I calculated the volume per atom, band gap and density for 10 crystals of space group R-3 with r2SCAN, using VASP 6.6.1, and put the results in the table below.

```
crystal    volume per atom (Å³)  band gap (eV)  density (g/cm³)
LuInO3                   13.288            3.3             8.44
La2HfPbO6                16.089            2.7             7.84
La3Rh2                   26.471            0.0             7.81
La2GaInO6                12.950            4.0             7.16
Ge                       20.847            0.0             5.79
ZrMnO3                   12.245            2.9             5.27
NbAl10W                  15.507            0.0             4.88
MgNi4S6                  14.658            0.0             4.65
BaTiB2O6                 12.121            2.9             4.15
LiPF6                    10.482            9.2             3.01
```

Broadly, the crystals with a larger volume per atom are the ones with a smaller band gap, though there are exceptions. La2HfPbO6 and MgNi4S6 go against it. The volume per atom of La2HfPbO6 is larger than that of MgNi4S6 (16.089 Å³ and 14.658 Å³), but the band gap of La2HfPbO6 is larger: 2.7 eV compared with 0.0 eV.